Films with (010) faces: band gap and electron affinity

Table entries give the band gap and electron affinity for 10 films with (010) faces. These values come from LAK calculations carried out in VASP. The crystal structures had been relaxed with r2SCAN before these calculations.

| crystal | crystal structure | film | band gap (eV) | electron affinity (eV) |
|---|---|---|---|---|
| OsP2(010) | Pnnm | 8.8 Å | 0.418 | 5.1 |
| AlAgO2(010) | Pna2_1 | 10.3 Å | 1.249 | 4.8 |
| Ge6TeSe5(010) | Cm | 11.9 Å | 1.038 | 4.0 |
| InAlN2(010) | Pna2_1 | 10.0 Å | 1.747 | 4.0 |
| Al2Ga3InSb6(010) | Cm | 19.7 Å | 0.875 | 3.9 |
| CdSb(010) | Pbca | 12.4 Å | 0.817 | 3.8 |
| BeCd4Te3Se2(010) | Cm | 8.6 Å | 2.128 | 3.6 |
| CaCl2(010) | Pnnm | 19.2 Å | 5.890 | 2.3 |
| PbF2(010) | Pnma | 5.8 Å | 4.842 | 1.5 |
| LiBO2(010) | P2_1/c | 10.9 Å | 5.899 | 0.9 |

The electron affinity ranges from 0.9 eV for LiBO2(010) to 5.1 eV for OsP2(010). The electron affinity and the band gap tend to move in opposite directions. The tendency does not hold for AlAgO2(010) and CdSb(010): AlAgO2(010) has the larger electron affinity, 4.8 eV against 3.8 eV, but a larger band gap, 1.249 eV against 0.817 eV. Averaged over the 3 crystals that contain aluminium, the electron affinity is 4.2 eV. The remaining crystals average 3.0 eV.